## Table of formation energy, maximum zone-centre phonon frequency without LO shift and volume per atom for crystals that contain silicon

We consider 7 crystals that contain silicon. Their formation energy, maximum zone-centre phonon frequency without LO shift and volume per atom were calculated with UPET at the PET-OMAD-S level and are listed below.

```json
[
  {"crystal": "Y2Al3SiSn (Cm)", "formation energy (eV/atom)": -0.4963, "max. phonon at Γ, no LO shift (cm⁻¹)": 325, "volume per atom (Å³)": 20.50},
  {"crystal": "ZrHfSi2 (Cmmm)", "formation energy (eV/atom)": -0.5810, "max. phonon at Γ, no LO shift (cm⁻¹)": 333, "volume per atom (Å³)": 17.33},
  {"crystal": "HfSi (Cmmm)", "formation energy (eV/atom)": -0.5308, "max. phonon at Γ, no LO shift (cm⁻¹)": 331, "volume per atom (Å³)": 17.20},
  {"crystal": "Si3Ge2SnC2 (Amm2)", "formation energy (eV/atom)": 0.3827, "max. phonon at Γ, no LO shift (cm⁻¹)": 721, "volume per atom (Å³)": 16.37},
  {"crystal": "HfTiTa2Si8 (Pm)", "formation energy (eV/atom)": -0.5352, "max. phonon at Γ, no LO shift (cm⁻¹)": 446, "volume per atom (Å³)": 14.72},
  {"crystal": "ZrTaVSi6 (P2)", "formation energy (eV/atom)": -0.5637, "max. phonon at Γ, no LO shift (cm⁻¹)": 404, "volume per atom (Å³)": 14.34},
  {"crystal": "HfSi4CN8 (Pm)", "formation energy (eV/atom)": -0.7726, "max. phonon at Γ, no LO shift (cm⁻¹)": 1157, "volume per atom (Å³)": 10.75}
]
```

The volume per atom ranges from 10.75 Å³ for HfSi4CN8 to 20.50 Å³ for Y2Al3SiSn. The maximum zone-centre phonon frequency without LO shift and the volume per atom tend to move in opposite directions: where the maximum zone-centre phonon frequency without LO shift is higher, the volume per atom is usually smaller. Compare Si3Ge2SnC2 with ZrTaVSi6. The maximum zone-centre phonon frequency without LO shift is higher for Si3Ge2SnC2 (721 cm⁻¹, against 404 cm⁻¹), while the volume per atom of Si3Ge2SnC2 is larger (16.37 Å³, against 14.34 Å³).